Crystals of space group P2/m: minimum direct gaps

We calculated the minimum direct gaps of 10 crystals of space group P2/m with PBE, using GPAW 26.7.0. The values are collected below. Unlike the other columns, the mean atomic mass needs no calculation and follows from the formula.

| crystal | mean atomic mass (u) | minimum direct gap (eV) |
|---|---|---|
| MgZnPb6Se8 | 122.8 | 0.265 |
| CdCuF3 | 46.6 | 1.196 |
| Y4N3F3 | 45.5 | 1.214 |
| HfSn3O8 | 55.2 | 1.454 |
| HfZn4SnO8 | 49.1 | 1.578 |
| Mg5HgO6 | 34.8 | 1.633 |
| BaSrSb4O12 | 50.2 | 2.911 |
| BaSrAs4O12 | 39.8 | 3.254 |
| Al5InN6 | 27.8 | 3.359 |
| Mg4SiSnO8 | 26.6 | 3.409 |

The minimum direct gap is largest for Mg4SiSnO8 and smallest for MgZnPb6Se8, with values of 3.409 eV and 0.265 eV. Sorting by minimum direct gap roughly reverses the order by mean atomic mass: a larger minimum direct gap mostly goes with a lower mean atomic mass. Compare BaSrSb4O12 and Y4N3F3: the minimum direct gap of BaSrSb4O12 is larger (2.911 eV against 1.214 eV), while its mean atomic mass of 50.2 u is higher than the 45.5 u of Y4N3F3.